# Point defects in crystals that contain lithium compared by maximum atomic spin moment and density of states near the Fermi level

The table below holds calculated values of maximum atomic spin moment and density of states near the Fermi level for 6 point defects in crystals that contain lithium. All of them come from PBE runs in VASP. The calculations start from structures already relaxed with PBEsol.

```
crystal    crystal structure                                                              defect  max. spin moment of an atom (μB)  DOS within 0.4 eV of the Fermi level (states/eV per atom)
LiMnPd2              Heusler                                        Li vacancy, cell of 31 atoms                             3.828                                                       0.33
LiFeP                 P4/nmm                                          Mo-doped, cell of 24 atoms                             0.590                                                       0.53
LiMg6MnO8             P4/mmm                                           H-doped, cell of 32 atoms                             4.025                                                       0.08
Li2GaAu                F-43m                                          Mn-doped, cell of 32 atoms                             3.560                                                       0.33
Li3Al2                  R-3m  Fe-doped, +1% biaxial strain in the (0001) plane, cell of 35 atoms                             2.345                                                       0.30
Li2Fe2AsP               P4mm                                        As vacancy, cell of 23 atoms                             1.836                                                       0.52
```

Mo-doped LiFeP shows the smallest maximum atomic spin moment, 0.590 μB, and H-doped LiMg6MnO8 the largest, 4.025 μB. The maximum atomic spin moment and the density of states near the Fermi level largely move in opposite directions. Compare the Li vacancy in LiMnPd2 with Fe-doped Li3Al2: the Li vacancy in LiMnPd2 has the larger maximum atomic spin moment (3.828 μB versus 2.345 μB) but the higher density of states near the Fermi level (0.33 states/eV per atom versus 0.30 states/eV per atom).